Calculated band gaps of crystals of space group Imm2 that contain arsenic

For 8 crystals of space group Imm2 that contain arsenic, I ran PBE calculations in CP2K and collected the band gaps in the table below. These runs start from structures that had already been relaxed with PBEsol. The calculations do not produce the mean atomic mass. It is taken from the formula.

```
crystal      band gap (eV)  mean atomic mass (u)
Al2GaAs2P             1.48                  50.8
Al5As2P3              1.34                  37.8
Ga5As2P3              1.15                  59.1
AlB2AsP2              0.23                  30.9
In5As2P3              0.16                  81.7
Ga2In3Sb4As           0.00                 104.6
Ga5SbAs4              0.00                  77.0
La2Al2GaAs            0.00                  79.4
```

The series Al5As2P3 1.34 eV, Ga5As2P3 1.15 eV, In5As2P3 0.16 eV changes one element down a group, and the band gap decreases at every step. The band gap and the mean atomic mass tend to move in opposite directions in this table. The trend breaks for Al2GaAs2P and AlB2AsP2. Although Al2GaAs2P has the larger band gap of the two (1.48 eV and 0.23 eV), its mean atomic mass is higher, at 50.8 u against 30.9 u.

PBE band gaps are usually smaller than measured values. Calculations of this kind do not show whether all of these crystals can be made, and some of them exist only on paper.